## Crystals of three elements: computed effective electron mass, elastic constant C44 and Young's modulus

The following table holds the effective electron mass, elastic constant C44 and Young's modulus of 8 crystals of three elements. All values come from calculations with r2SCAN in GPAW.

| crystal | structure | electron mass (mₑ) | C44 (GPa) | Young's modulus (GPa) |
|---|---|---|---|---|
| NbFeBi | half-Heusler | 0.358 | 44.0 | 166.64 |
| KSnAs | P6_3mc | 0.111 | 17.4 | 46.65 |
| ScPdSb | half-Heusler | 0.814 | 60.0 | 130.79 |
| CdZnS2 | P-4m2 | 0.174 | 34.3 | 66.31 |
| ZrCoP | half-Heusler | 2.539 | 83.7 | 235.04 |
| Al4As3P | P-43m | 0.304 | 60.0 | 116.66 |
| CsNa2Sb | Heusler | 0.306 | 5.7 | 22.80 |
| GaInP2 | P-4m2 | 0.104 | 54.9 | 109.35 |

The Young's modulus spans from 22.80 GPa for CsNa2Sb to 235.04 GPa for ZrCoP. Sorting by elastic constant C44, we find that the Young's modulus mostly rises along with it. Al4As3P departs from this tendency. Its elastic constant C44 is higher than that of NbFeBi (60.0 GPa against 44.0 GPa), but its Young's modulus is lower (116.66 GPa against 166.64 GPa).